The values in this table are calculated band gap and effective hole mass for 6 crystals of space group Immm, obtained with PBE as implemented in SIESTA. Geometries were taken from a prior relaxation with PBEsol. The column of mean atomic mass is derived from the formula alone and involves no calculation.

| crystal | band gap (eV) | hole mass (mₑ) | mean atomic mass (u) |
|---|---|---|---|
| Ag5I2Cl3 | 1.05 | 0.762 | 90.0 |
| Hf2SiGeO8 | 1.47 | 1.665 | 48.8 |
| SiGeSn2O8 | 1.26 | 1.384 | 38.8 |
| YSc2In2N5 | 1.20 | 0.429 | 47.8 |
| Ca2Hf4ZnSnO12 | 3.25 | 5.438 | 58.5 |
| K5Br2Cl3 | 4.87 | 1.868 | 46.2 |

Of all entries, K5Br2Cl3 has the largest band gap (4.87 eV) and Ag5I2Cl3 the smallest (1.05 eV). The effective hole mass and the band gap tend to rise together: a larger effective hole mass usually goes with a larger band gap. Compare Ag5I2Cl3 and YSc2In2N5: the effective hole mass is 0.762 mₑ for Ag5I2Cl3 and 0.429 mₑ for YSc2In2N5, while the band gap is 1.05 eV and 1.20 eV. So the crystal with the larger effective hole mass here has the smaller band gap.